**Crystals that contain chromium and their band gap on the k-point mesh, volume per atom, net spin moment per atom and formation energy**

Calculations with VASP at the PBE+U level have now been completed for 11 crystals that contain chromium, and the table gives their band gap on the k-point mesh, volume per atom, net spin moment per atom and formation energy. Zero stands for any gap under 0.1 eV. These calculations leave open whether all the crystals can be made, and some are known only on paper.

| crystal | structure | gap on the k-point mesh (eV) | volume per atom (Å³) | net moment per atom (μB) | formation energy (eV/atom) |
|---|---|---|---|---|---|
| CrSO4F | C2/c | 2.9 | 12.2 | 0.00 | -2.21 |
| Mn2Cr3FeO8 | R-3m | 2.2 | 11.4 | 0.29 | -2.21 |
| TaCrO3F2 | Cmcm | 1.8 | 13.6 | 0.43 | -3.00 |
| SrCa3CrO6 | C2/c | 1.3 | 13.5 | 0.18 | -2.92 |
| Cs2VCrF10 | Pmc2_1 | 1.1 | 18.8 | 0.00 | -3.04 |
| RbLaCrO4 | Pbcm | 0.9 | 14.8 | 0.00 | -2.67 |
| VCrO3F | Cmcm | 0.8 | 10.8 | 0.67 | -2.56 |
| Ba3Cr2O6 | I4/mmm | 0.2 | 15.9 | 0.55 | -2.69 |
| Mn5Cr5Ni2O16 | Cm | 0.0 | 11.2 | 1.46 | -2.07 |
| Li4Mn3Cr3O12 | F222 | 0.0 | 9.7 | 0.86 | -2.17 |
| LiCr11O17 | R3m | 0.0 | 12.9 | 1.14 | -2.16 |

For the rest of the table the mean band gap on the k-point mesh is 0.7 eV, whereas the 4 crystals that contain fluorine average 1.6 eV. With some exceptions, the crystals whose band gap on the k-point mesh is larger show a smaller net spin moment per atom. Against this trend, Mn2Cr3FeO8 has a larger band gap on the k-point mesh than Cs2VCrF10 (2.2 eV and 1.1 eV), but its net spin moment per atom of 0.29 μB is larger than the 0.00 μB of Cs2VCrF10. TaCrO3F2 and RbLaCrO4 also go against the tendency. Although the band gap on the k-point mesh of TaCrO3F2 is larger (1.8 eV against 0.9 eV), its net spin moment per atom of 0.43 μB is larger than the 0.00 μB found for RbLaCrO4.